## Crystals of three elements: minimum direct gaps

To get a feel for how such data can be read, we start from a table of 15 crystals of three elements. Their minimum direct gaps were calculated with HSE06@PBE in GPAW. Before these calculations, the crystal structures had already been relaxed with a different method, r2SCAN. The mean atomic mass in the table is not a result of the calculations. It follows directly from the chemical formula.

```
crystal           minimum direct gap (eV)  mean atomic mass (u)
Ga2AsP (Pmn2_1)                     1.894                  61.3
ZnGe2O5 (P-1)                       4.098                  36.3
Cs2SnBr6 (Fm-3m)                    2.469                  96.0
Si3GeO8 (P-4m2)                     6.781                  23.7
CsBaBr3 (Pnma)                      5.512                 102.0
HgPbS2 (P3m1)                       1.679                 118.0
InAgI2 (I4/mcm)                     1.274                 119.1
B3As2P (Imm2)                       2.587                  35.5
Al3InSe6 (Cm)                       1.502                  67.0
KYS2 (R-3m)                         4.177                  48.0
NbAlO4 (P2_1/c)                     4.203                  30.6
MgHf2O5 (Cmcm)                      6.538                  57.7
RbAgCl2 (P-3m1)                     4.143                  66.1
KTaO3 (Pnma)                        3.515                  53.6
Si3GeO8 (Fmm2)                      6.741                  23.7
```

As a rule of thumb for this table, a higher mean atomic mass mostly comes with a smaller minimum direct gap, even if not every pair of crystals follows it. Not every pair follows the trend, however. CsBaBr3 has a higher mean atomic mass than B3As2P, with 102.0 u compared with 35.5 u, but its minimum direct gap of 5.512 eV is larger than the 2.587 eV of B3As2P. Likewise, MgHf2O5 and ZnGe2O5 do not follow the pattern. With 57.7 u, MgHf2O5 has the higher mean atomic mass, compared with 36.3 u for ZnGe2O5, and yet the minimum direct gap of MgHf2O5, which is 6.538 eV, is larger than that of ZnGe2O5, which is 4.098 eV. If we separate the crystals that contain germanium from the others, we find a mean minimum direct gap of 5.873 eV for these 3 and 3.291 eV for the remaining ones. Of all the crystals listed, Si3GeO8 (P-4m2) has the largest minimum direct gap (6.781 eV) and InAgI2 the smallest (1.274 eV). Al3InSe6 and RbAgCl2 are close in mean atomic mass, at 67.0 u and 66.1 u, but they differ clearly in minimum direct gap, which is 1.502 eV for Al3InSe6 and 4.143 eV for RbAgCl2.